# Crystals of four elements: density, mean nearest-neighbour distance and formation energy

This table contains calculated values of density, mean nearest-neighbour distance and formation energy for 6 crystals of four elements. The calculations used PBEsol and were carried out in VASP.

| crystal | density (g/cm³) | mean nearest-neighbour distance (Å) | formation energy (eV/atom) |
|---|---|---|---|
| LaLu2YO6 (R32) | 8.1 | 2.1751 | -3.61 |
| ZrHf5CN5 (Cm) | 12.8 | 2.2419 | -1.85 |
| AgSbTeO (P3m1) | 7.3 | 2.4324 | -0.15 |
| RbZn2AsSe (I-4m2) | 4.4 | 2.5664 | -0.38 |
| Ca6As2I3Br3 (P-4m2) | 3.9 | 2.9540 | -1.73 |
| LaGaBi2Br3 (P4/mmm) | 6.3 | 2.9609 | -0.68 |

In general, where the density is higher, the mean nearest-neighbour distance is smaller. The tendency does not hold for ZrHf5CN5 compared with LaLu2YO6. Although the density of ZrHf5CN5 is higher (12.8 g/cm³ against 8.1 g/cm³), its mean nearest-neighbour distance, 2.2419 Å, is larger than the 2.1751 Å of LaLu2YO6. The largest mean nearest-neighbour distance in the table belongs to LaGaBi2Br3 (2.9609 Å), the smallest to LaLu2YO6 (2.1751 Å).